### Films with (001) faces and their calculated density of states near the Fermi level, maximum atomic spin moment and work function

This table gives the density of states near the Fermi level, maximum atomic spin moment and work function of 7 films with (001) faces, as obtained from vdW-DF-C09 calculations carried out in SIESTA. The geometries entering these calculations come from a prior relaxation with PBEsol.

```
crystal       crystal structure    film  DOS within 0.2 eV of the Fermi level (states/eV per atom)  max. spin moment of an atom (μB)  work function (eV)
Co4Ru(001)                 C2/m  15.8 Å                                                        1.5                             1.572               4.163
NiAu(001)                  C2/m   4.3 Å                                                        1.5                             0.556               5.161
MnB(001)                   Pnma   6.1 Å                                                        0.8                             2.283               4.786
Fe(001)                     fcc  10.2 Å                                                        1.3                             2.670               4.667
MnO(001)              rock salt   4.3 Å                                                        0.4                             4.422               3.012
FeMoSi2(001)               P2_1   4.7 Å                                                        0.9                             1.773               3.870
FeNi(001)                  C2/m   8.5 Å                                                        0.9                             2.950               3.944
```

Looking down the table, one sees that the density of states near the Fermi level mostly runs opposite to the maximum atomic spin moment: crystals with a larger maximum atomic spin moment usually have a lower density of states near the Fermi level. The trend does not hold for Fe(001) and FeMoSi2(001). Although Fe(001) has the larger maximum atomic spin moment of the two (2.670 μB against 1.773 μB), its density of states near the Fermi level is higher than that of FeMoSi2(001) (1.3 states/eV per atom against 0.9 states/eV per atom).